# Computed mean nearest-neighbour distance and density of states near the Fermi level of single layers

For 10 single layers, the mean nearest-neighbour distance and density of states near the Fermi level were computed with VASP 6.6.1 using PBE+D3(BJ). The values are collected in the table below.

| crystal | mean nearest-neighbour distance (Å) | DOS within 0.2 eV of the Fermi level (states/eV per atom) |
|---|---|---|
| GaIn2Te4 | 2.7776 | 0.5 |
| TiWMo2Te8 | 2.7345 | 0.4 |
| VMo3Te7Se | 2.6888 | 0.4 |
| NbW3Te6Se2 | 2.6837 | 0.3 |
| In6WSe4S | 2.6176 | 0.5 |
| IrAsI | 2.5649 | 0.9 |
| Pt2TeSe | 2.5261 | 0.6 |
| NbSeO | 2.2649 | 1.2 |
| VBiC2 | 2.0960 | 0.5 |
| BeSiTeC | 2.0193 | 0.2 |

Across these crystals, density of states near the Fermi level and mean nearest-neighbour distance appear to vary independently of one another. Averaged over the 6 crystals that contain tellurium, the density of states near the Fermi level is 0.4 states/eV per atom, whereas the others average 0.8 states/eV per atom.